For 10 crystals of three elements, I calculated the density and volume per atom with PBE as implemented in the unnamed plane-wave code. The results are collected in the following table. The mean atomic mass follows from the formula alone and is not a result of the calculations.

```
crystal         structure  density (g/cm³)  volume per atom (Å³)  mean atomic mass (u)
Na2MgPb          P6_3/mmc             3.91                 29.47                    69
BaHfS3   cubic perovskite             5.44                 25.16                    82
GeSn2C               Pmm2             5.90                 22.65                    81
Ca2InN               Cmcm             3.88                 22.38                    52
ScTa2V               Pmm2            10.42                 18.24                   114
ScNbSi2            Pmc2_1             4.91                 16.42                    49
Si2GeC             Pmc2_1             3.83                 15.27                    35
TiTaO4             I4_1md             7.06                 11.48                    49
GaAlN2               P3m1             4.62                 11.20                    31
MgSiO3             P2_1/c             3.09                 10.80                    20
```

Looking at the densities and mean atomic masses together, a higher density is mostly accompanied by a higher mean atomic mass. The tendency does not hold for TiTaO4 and Na2MgPb. The density of TiTaO4 is higher (7.06 g/cm³, against 3.91 g/cm³ for Na2MgPb). Its mean atomic mass is lower (49 u, against 69 u). Even with heavier atoms, Na2MgPb is less dense than TiTaO4. The reason is the volume per atom, which is 29.47 Å³ for Na2MgPb and 11.48 Å³ for TiTaO4. The calculations used PBE, which usually gives slightly larger volumes than measurement and hence slightly lower densities.